Results for crystals of space group I-42m that contain arsenic: bulk modulus, transverse speed of sound and lattice parameter a

The table below lists the bulk modulus, transverse speed of sound and lattice parameter a of 10 crystals of space group I-42m that contain arsenic, calculated with PET-OMAD-S in UPET.

```
crystal      bulk modulus (GPa)  transverse speed of sound (km/s)  a (Å)
AlGa2InAs4                 61.1                              2.52  5.771
GaAl3As4                   66.4                              3.00  5.677
In4AsP3                    61.9                              2.46  5.932
Na4Mg3ZnAs4                34.1                              2.43  6.097
Na4MgZn3As4                36.9                              2.30  5.909
Al4BiSb2As                 50.6                              2.39  6.071
Al8Bi2SbAs5                56.7                              2.55  5.872
Ga4SbAsP2                  66.1                              2.82  5.653
In4As3P                    55.4                              2.23  6.038
Ga4SbAs2P                  63.0                              2.73  5.721
```

As a rule, though not without exceptions, a larger lattice parameter a is accompanied by a lower bulk modulus. A counterexample is provided by In4AsP3 and Al8Bi2SbAs5. The former has the larger lattice parameter a, 5.932 Å as opposed to 5.872 Å, but the higher bulk modulus, 61.9 GPa as opposed to 56.7 GPa. The 4 crystals that contain gallium have a mean lattice parameter a of 5.705 Å, compared with 5.987 Å for the remaining ones.